The 13 crystals that contain niobium in the table below are compared by their formation energy and volume per atom, which were computed with SevenNet at the SevenNet-l3i5 level.

\begin{tabular}{lrrr}
\hline
crystal & structure & formation energy (eV/atom) & volume per atom (Å³) \\
\hline
NbBiO5 & Cc & -1.5860 & 13.542 \\
Nb3Al & Pm-3n & -0.1967 & 17.702 \\
Ba3ZrNbSnO9 & Amm2 & -2.7249 & 14.937 \\
Ta2NbN3 & P3 & -1.1632 & 11.651 \\
HfNbAlC & P3m1 & -0.6338 & 15.750 \\
NbRuN2 & P4/mmm & -0.0411 & 10.741 \\
Nb3Sn & Pm-3n & -0.1718 & 18.962 \\
NbReB4 & P-6m2 & -0.3331 & 9.504 \\
KSrZrNbO6 & F-43m & -2.8393 & 14.097 \\
MgSc2NbO6 & R32 & -2.8303 & 12.218 \\
TaNbO5 & Pmn2\_1 & -2.6853 & 14.407 \\
Nb3In & Pm-3n & 0.0142 & 19.037 \\
NbCo2NiSi2 & Pmn2\_1 & -0.5947 & 12.344 \\
\hline
\end{tabular}

Of all the crystals in the table, Nb3In has the highest formation energy at 0.0142 eV/atom, while KSrZrNbO6 has the lowest formation energy at -2.8393 eV/atom. Knowing the volume per atom of a crystal in this table does not give a clear indication of its formation energy. The crystals MgSc2NbO6 and NbCo2NiSi2 show that a similar volume per atom does not mean a similar formation energy, since their volume per atom values are 12.218 Å³ and 12.344 Å³ but their formation energy values are -2.8303 eV/atom and -0.5947 eV/atom. Among the 5 crystals that contain oxygen, the formation energy averages -2.5332 eV/atom, whereas the other crystals average -0.3900 eV/atom.